**Computed change in volume per atom, substitution energy and distance to the site's neighbours of gallium-doped crystals**

The table below lists the change in volume per atom, substitution energy and distance to the site's neighbours of 16 gallium-doped crystals, all calculated with PBEsol in VASP.

```
crystal    crystal structure                                                                defect  change in volume (%)  substitution energy (eV)  mean distance to neighbours (Å)
SiO2                    C2/c                                            Ga-doped, cell of 24 atoms                 5.616                      5.64                           1.8125
ZnS                      R3m                                            Ga-doped, cell of 32 atoms                 1.329                      1.58                           2.4274
MgZnSe2                 P3m1                                            Ga-doped, cell of 36 atoms                 1.220                      1.03                           2.5757
HgSiN2                   R3m                                            Ga-doped, cell of 28 atoms                 1.040                      0.57                           1.8347
MgZn2O3                 P3m1                                            Ga-doped, cell of 24 atoms                 1.002                     -0.14                           1.9001
Zn5Te4S                  R3m                                            Ga-doped, cell of 40 atoms                 0.785                      0.75                           2.6392
Al2Fe3Si3                P-1                                            Ga-doped, cell of 32 atoms                 0.747                      1.02                           2.5601
Mg3Zn5O8                P3m1                                            Ga-doped, cell of 48 atoms                 0.543                     -0.10                           1.8955
Si3Sn                    R3m    Ga-doped, +3% biaxial strain in the (0001) plane, cell of 28 atoms                 0.536                      0.02                           2.5466
Mo5SiB2               I4/mcm                                            Ga-doped, cell of 32 atoms                 0.516                      1.08                           2.6214
SiSn                    P3m1                                            Ga-doped, cell of 24 atoms                 0.419                     -0.13                           2.5190
Pt2Si                 I4/mmm                                            Ga-doped, cell of 24 atoms                 0.348                      0.72                           2.5112
TiO2                P4_2/mnm   Ga-doped, +1.2% biaxial strain in the (001) plane, cell of 24 atoms                 0.169                      5.55                           1.9961
Al2PN                   P3m1  Ga-doped, −0.5% biaxial strain in the (0001) plane, cell of 36 atoms                 0.131                      1.21                           2.1191
InN                 wurtzite                                            Ga-doped, cell of 36 atoms                -1.645                     -0.90                           1.9850
Pb5Se4S                 R-3m                                            Ga-doped, cell of 30 atoms                -2.117                      0.87                           2.8491
```

The substitution energy did not follow the change in volume per atom in any clear way across these crystals. We considered neutral defects only, and their energies assumed that atoms were exchanged with the pure elements.